**Bulk modulus, Debye temperature and mean nearest-neighbour distance in a set of crystals of space group R-3m**

I calculated the bulk modulus, Debye temperature and mean nearest-neighbour distance of 9 crystals of space group R-3m with SevenNet-0 in SevenNet 0.13.0 and list the results in the table below.

```
crystal   bulk modulus (GPa)  elastic Debye temperature (K)  mean nearest-neighbour distance (Å)
CsNaF2                    26                          190.8                                 2.64
Mg2Ni3B                  144                          446.1                                 2.34
Co5Cu3                   157                          356.7                                 2.50
Sc6InN7                  174                          632.3                                 2.26
YSc4N5                   190                          674.7                                 2.29
Hf6TiC7                  251                          510.8                                 2.30
Ti4CrN5                  270                          618.2                                 2.10
Zr3Nb2N5                 287                          495.8                                 2.26
Ta4NbC5                  309                          469.9                                 2.24
```

Across the table, the bulk modulus and the mean nearest-neighbour distance broadly move in opposite directions. Compare Hf6TiC7 and Sc6InN7. The bulk modulus of Hf6TiC7 is higher (251 GPa against 174 GPa), but its mean nearest-neighbour distance is larger (2.30 Å against 2.26 Å), contrary to the tendency.